# Calculated effective hole mass and band gap for crystals of space group Cm

In this section we look at 9 crystals of space group Cm, whose effective hole mass and band gap were calculated with SCAN in GPAW 26.7.0 and are given in the table below. All crystal structures had first been relaxed with PBE, and the calculations were then carried out on those structures. We should add that the mean atomic mass does not come from the calculations, since it is fixed by the chemical formula alone.

| crystal | hole mass (mₑ) | mean atomic mass (u) | band gap (eV) |
|---|---|---|---|
| Al2Ga4SbAs2P3 | 0.19 | 58 | 0.88 |
| Al3GaAs3P | 0.24 | 51 | 1.70 |
| Ga8As7P | 0.09 | 70 | 0.61 |
| Ga4AsP3 | 0.18 | 56 | 1.56 |
| Al4SbAsP2 | 0.27 | 46 | 1.06 |
| Al2Ga4Sb2AsP3 | 0.17 | 62 | 0.62 |
| AlGaInN3 | 0.52 | 42 | 1.62 |
| Al2Ga4As3P3 | 0.22 | 54 | 1.31 |
| Na2LiC3N3O3 | 2.48 | 15 | 4.92 |

In most cases, a crystal with a higher mean atomic mass has a smaller effective hole mass, though this should be read as a tendency rather than a strict rule. Looking closely, Al2Ga4SbAs2P3 and Ga4AsP3 do not fit the pattern. The mean atomic mass is 58 u for Al2Ga4SbAs2P3 and 56 u for Ga4AsP3, while the effective hole mass is 0.19 mₑ for Al2Ga4SbAs2P3 and 0.18 mₑ for Ga4AsP3, so the effective hole mass of Al2Ga4SbAs2P3 is larger.

Of the crystals in the table, Na2LiC3N3O3 has the largest effective hole mass, 2.48 mₑ, and Ga8As7P the smallest, 0.09 mₑ. For the 6 crystals that contain aluminium, the mean effective hole mass is 0.27 mₑ, and for all the others it is 0.92 mₑ.

Calculations of this kind do not tell us whether all of these crystals can actually be made, and some of them exist only on paper.